# Iodine-doped crystals: distance to the site's neighbours, maximum gap near the Fermi level and change in volume per atom

All values below are calculated results, not measurements: distance to the site's neighbours, maximum gap near the Fermi level and change in volume per atom of 8 iodine-doped crystals, obtained with PBE+D3(BJ) using GPAW.

| crystal | crystal structure | defect | mean distance to neighbours (Å) | max. gap near the Fermi level (eV) | change in volume (%) |
|---|---|---|---|---|---|
| ZrSe2 | CdI2 type | I-doped, cell of 27 atoms | 2.97 | 0.203 | 1.60 |
| Zr2SeS3 | P3m1 | I-doped, cell of 24 atoms | 2.94 | 0.242 | 3.15 |
| Ga2In2TeSe3 | P3m1 | I-doped, cell of 32 atoms | 2.96 | 0.297 | 1.84 |
| GaSe | P6_3/mmc | I-doped, +2.4% biaxial strain in the (0001) plane, cell of 32 atoms | 2.80 | 0.365 | 0.14 |
| Y2Bi2Te3Se3 | Cm | I-doped, cell of 30 atoms | 3.33 | 0.668 | 1.83 |
| ZrHf2S6 | P-3m1 | I-doped, cell of 36 atoms | 2.93 | 0.679 | 1.98 |
| Ga4Se3S | Pm | I-doped, cell of 32 atoms | 2.79 | 0.831 | 1.63 |
| GaSBr | Pmmn | I-doped, cell of 24 atoms | 2.73 | 1.405 | 2.45 |

The maximum gap near the Fermi level of I-doped GaSBr is the largest in the set (1.405 eV), and that of I-doped ZrSe2 is the smallest (0.203 eV). Sorting by maximum gap near the Fermi level roughly reverses the order by distance to the site's neighbours, with a larger maximum gap near the Fermi level usually meaning a smaller distance to the site's neighbours. I-doped Y2Bi2Te3Se3 goes against this: its maximum gap near the Fermi level is larger than that of I-doped Zr2SeS3 (0.668 eV against 0.242 eV), yet its distance to the site's neighbours is larger (3.33 Å against 2.94 Å). 4 of the crystals contain sulfur. Their mean maximum gap near the Fermi level is 0.789 eV, compared with 0.383 eV for the rest.